The table below lists the volume per atom and density of 19 crystals that contain nitrogen, all calculated with SevenNet-0 in SevenNet 0.13.0.

| crystal | volume per atom (Å³) | density (g/cm³) |
|---|---|---|
| ZrHfCrN3 (I4mm) | 11.239 | 8.957 |
| Ga3As2N (Imm2) | 19.422 | 5.315 |
| Zr2NbN3 (P-6) | 12.835 | 6.843 |
| ZrHf2TiN4 (R3m) | 11.318 | 10.126 |
| Li2SeC2SN2 (Pm) | 22.872 | 1.606 |
| Sr3CrN3 (P6_3/m) | 19.787 | 4.279 |
| Al4As3N (I-42m) | 19.471 | 3.696 |
| YTaN2F2 (P-4m2) | 12.231 | 7.600 |
| SnCN2 (R-3m) | 16.999 | 3.877 |
| Hf3Nb2N5 (R-3m) | 11.468 | 11.458 |
| ZrHf3N4 (Pm-3m) | 11.838 | 11.971 |
| ScAlN2 (Fd-3m) | 10.028 | 4.138 |
| Ta2NbN3 (Cm) | 10.999 | 12.501 |
| AlGaInN3 (Cm) | 12.681 | 5.533 |
| HfTaNbN3 (Imm2) | 11.294 | 12.114 |
| ZrHfNb3CN4 (Imm2) | 11.628 | 8.803 |
| Nb4N3 (I4/mmm) | 12.208 | 8.038 |
| TiWN2 (P-3m1) | 9.974 | 10.810 |
| Ca3BiN (Pm-3m) | 23.805 | 4.788 |

No crystal here exceeds Ca3BiN in volume per atom, which reaches 23.805 Å³, and none falls below TiWN2, at 9.974 Å³. As a rule of thumb, the density runs against the volume per atom here. A crystal whose volume per atom is larger mostly has a density that is lower. Compare ZrHf3N4 and ScAlN2: the volume per atom is larger for ZrHf3N4 (11.838 Å³, against 10.028 Å³), while the density is higher (11.971 g/cm³, against 4.138 g/cm³). At first it may seem odd that ZrHf3N4 is denser than ScAlN2 while having the larger volume per atom. The reason is that its atoms are heavier on average, at 85 u compared with 25 u, and that more than makes up for the extra space. Although ScAlN2 and TiWN2 share almost the same volume per atom, 10.028 Å³ and 9.974 Å³, the density of ScAlN2 is 4.138 g/cm³ and that of TiWN2 is 10.810 g/cm³. The 6 crystals that contain hafnium have a mean volume per atom of 11.464 Å³, while the rest average 15.639 Å³.